Calculated density of states near the Fermi level and maximum atomic spin moment for manganese vacancies

This entry collects density of states near the Fermi level and maximum atomic spin moment of 11 manganese vacancies, each obtained with PBEsol in VASP 6.6.1.

```
crystal     crystal structure                                       defect  DOS within 0.4 eV of the Fermi level (states/eV per atom)  max. spin moment of an atom (μB)
MnPtSb           half-Heusler                 Mn vacancy, cell of 23 atoms                                                       0.40                             3.705
Mn2Co2N                  Cmmm                 Mn vacancy, cell of 24 atoms                                                       0.96                             2.357
MnBe2Co               Heusler                 Mn vacancy, cell of 31 atoms                                                       0.53                             2.791
MnCrO4                   Cmmm                 Mn vacancy, cell of 23 atoms                                                       0.40                             2.440
MnGa                   P4/mmm                 Mn vacancy, cell of 31 atoms                                                       0.55                             2.538
MnFeNi3Pd3              P-4m2                 Mn vacancy, cell of 31 atoms                                                       0.83                             3.694
MnAu                CsCl type                 Mn vacancy, cell of 31 atoms                                                       0.60                             3.889
Mn2As                  P4/nmm  Mn vacancy (12-fold site), cell of 23 atoms                                                       0.75                             2.923
MnNi2Si               Heusler                 Mn vacancy, cell of 31 atoms                                                       0.68                             3.225
MnNiSb           half-Heusler                 Mn vacancy, cell of 23 atoms                                                       0.38                             3.455
MnZn                CsCl type                 Mn vacancy, cell of 31 atoms                                                       0.61                             2.967
```

The maximum atomic spin moments span 2.357 μB (the Mn vacancy in Mn2Co2N) to 3.889 μB (the Mn vacancy in MnAu). Knowing the density of states near the Fermi level of a crystal here says little about its maximum atomic spin moment. Averaged over the 3 crystals that contain nickel, the maximum atomic spin moment is 3.458 μB, compared with 2.951 μB for the rest.